### Calculated minimum direct gaps for crystals that contain lithium

Minimum direct gaps were calculated for 13 crystals that contain lithium with LDA in VASP and are collected below. Structures relaxed beforehand with r2SCAN. The mean atomic mass needs no calculation and is given from the formula.

```
crystal                mean atomic mass (u)  minimum direct gap (eV)
KLiSn4I10 (I422)                      111.9                     1.38
NaLiY2Se4 (Cm)                         65.5                     1.40
Ba2Li2CS (P-6m2)                       55.4                     0.58
LiWBiO6 (Imma)                         55.1                     1.64
LiBiO3 (R-3)                           52.8                     1.45
NaLiY2S4 (Cm)                          42.0                     1.71
Li2TaNbO6 (R-3)                        38.4                     2.82
Li2PbF6 (P321)                         37.2                     3.39
LiGaMo2O8 (P-1)                        33.0                     3.56
Li2La2Si3O10 (I4/mmm)                  31.5                     3.66
Li2GeF6 (P321)                         22.3                     6.40
Na5LiC6 (Imm2)                         16.2                     3.35
Li2CN2 (I4/mmm)                        10.8                     3.38
```

Where the mean atomic mass is higher, the minimum direct gap is mostly smaller. LiGaMo2O8 and Na5LiC6 go against the trend. Mean atomic mass: 33.0 u and 16.2 u. Minimum direct gap: 3.56 eV and 3.35 eV, so the minimum direct gap of LiGaMo2O8 is larger. Li2GeF6 has the largest minimum direct gap in the table, 6.40 eV. Ba2Li2CS has the smallest, 0.58 eV. Not all of these crystals are necessarily makeable. This type of calculation does not decide that, and some exist only on paper.